Calculated with AM05 in VASP: volume per atom and density of 15 crystals of space group P-3m1. Mean atomic masses come from the formulas, not from the calculations.

```
crystal     mean atomic mass (u)  volume per atom (Å³)  density (g/cm³)
Rb2PtC2                     78.0                26.407             4.91
Sc3Ge2Cl                    52.6                20.537             4.25
SrCa3Nb2O9                  35.8                15.215             3.91
LiLaCu2P2                   55.8                15.626             5.93
Ba3SrNb2O9                  55.3                15.894             5.78
HfWN2                       97.6                10.595            15.29
In4Cu7Pd                    84.2                14.733             9.49
Mg3Bi2                      98.2                27.676             5.89
SrCd2P2                     74.9                23.346             5.33
Cd2PbSe2S                  103.7                23.457             7.34
ScAlCu2O4                   32.9                11.312             4.83
SrCd2Sb2                   111.2                29.992             6.16
SiGe3                       61.5                22.003             4.64
GaInCu2O4                   47.0                12.344             6.32
HgPb2Se3                   142.0                26.692             8.83
```

Of all entries, SrCd2Sb2 shows the largest volume per atom (29.992 Å³) and HfWN2 the smallest (10.595 Å³). The table shows a tendency: a larger volume per atom goes mostly with a higher mean atomic mass. Against the trend, Sc3Ge2Cl has a larger volume per atom than HfWN2, 20.537 Å³ against 10.595 Å³, and a mean atomic mass that is lower, 52.6 u against 97.6 u. Rb2PtC2 and HgPb2Se3 have nearly the same volume per atom, 26.407 Å³ and 26.692 Å³. Their mean atomic mass differs clearly: 78.0 u against 142.0 u. Of the crystals listed, 4 contain copper. For them the volume per atom averages 13.504 Å³. The remaining crystals average 21.983 Å³.